This entry recorded the degree of spin polarisation near the Fermi level and Young's modulus of 17 crystals that contain cobalt. All values were calculated at the PBEsol level with the unnamed code.

| crystal | structure | degree of spin polarisation (%) | Young's modulus (GPa) |
|---|---|---|---|
| SrCo2O3 | Cmmm | 73.77 | 119.9 |
| Fe4Co3Pd | Im-3m | 70.47 | 138.5 |
| Ta2CoRu | P4/mmm | 10.76 | 145.6 |
| ScCo2 | cubic Laves | 26.99 | 151.6 |
| ScMnCo | Imma | 7.22 | 179.8 |
| Al2CoRh | C2/m | 6.19 | 187.0 |
| Co3Ge2 | P-6m2 | 30.75 | 196.8 |
| MnCoIrGe | F-43m | 96.93 | 204.0 |
| CrGaCo2 | Heusler | 94.83 | 224.5 |
| FeCo3Ge | Cmcm | 32.90 | 236.8 |
| Fe4Co3Rh | P4/mmm | 60.97 | 238.8 |
| MnGaCo2 | Heusler | 76.36 | 250.4 |
| Co3Rh | Cu3Au type | 39.01 | 287.4 |
| MnCo2Si | Heusler | 97.99 | 309.9 |
| MnCo3 | Cu3Au type | 34.40 | 387.9 |
| CoNiRu2 | Pmmm | 7.41 | 388.6 |
| Co3W | Cu3Au type | 5.86 | 430.2 |

Co3W showed the highest Young's modulus in the table (430.2 GPa), while the lowest Young's modulus, 119.9 GPa, was found for SrCo2O3. Sorting the crystals by Young's modulus left their values of degree of spin polarisation near the Fermi level without any clear pattern.